The minimum optical phonon frequency, maximum zone-centre phonon frequency without LO shift and density of states near the Fermi level of crystals of two elements

This table gives 7 crystals of two elements and their minimum optical phonon frequency, maximum zone-centre phonon frequency without LO shift and density of states near the Fermi level. All values come from rev-vdW-DF2 calculations run in VASP.

```
crystal  structure  min. optical phonon at Γ (cm⁻¹)  max. phonon at Γ, no LO shift (cm⁻¹)  DOS within 0.2 eV of the Fermi level (states/eV per atom)
TaN      NiAs type                           120.42                                666.24                                                        0.2
TiS2     CdI2 type                           149.21                                367.09                                                        0.2
SnS2      P6_3/mmc                          −102.32                                340.00                                                        0.2
NiTe2    CdI2 type                            79.75                                213.84                                                        0.6
Al3Mo       I4/mmm                           192.26                                370.33                                                        0.8
CoO2     CdI2 type                           459.37                                562.19                                                        0.9
CoNi        P4/mmm                           194.64                                271.97                                                        1.1
```

The table shows a tendency. The higher the minimum optical phonon frequency, the higher the density of states near the Fermi level, in most cases. The tendency does not hold for TiS2 and NiTe2. The minimum optical phonon frequency of TiS2 is higher: 149.21 cm⁻¹ against 79.75 cm⁻¹. But its density of states near the Fermi level is lower: 0.2 states/eV per atom against 0.6 states/eV per atom. In the table, a negative phonon frequency stands for an imaginary frequency. An imaginary frequency means that the structure is not stable in this form.